## Computed lattice parameter c and minimum direct gap of crystals of space group R-3 that contain oxygen

All values in the table come from optPBE-vdW calculations in VASP 6.6.1, and they cover the lattice parameter c and minimum direct gap of 6 crystals of space group R-3 that contain oxygen.

```
crystal	c (Å)	minimum direct gap (eV)
MgGeO3	13.8824	3.8
ZnGeO3	14.0702	2.3
Ca2ScBiO6	14.2402	2.2
Sr2ScBiO6	14.2390	1.9
CdGeO3	15.2329	1.6
Ba2ScBiO6	14.6551	1.6
```

Broadly speaking, a crystal with a larger minimum direct gap has a smaller lattice parameter c, but the pattern is not strict. Compare Ca2ScBiO6 with Sr2ScBiO6. The minimum direct gap of Ca2ScBiO6 is larger (2.2 eV against 1.9 eV), and still its lattice parameter c of 14.2402 Å is larger than that of Sr2ScBiO6, which is 14.2390 Å. Of all the crystals here, CdGeO3 has the largest lattice parameter c (15.2329 Å) and MgGeO3 the smallest (13.8824 Å).

One caveat: calculations like these can't show that every crystal here can be made, and some exist only on paper.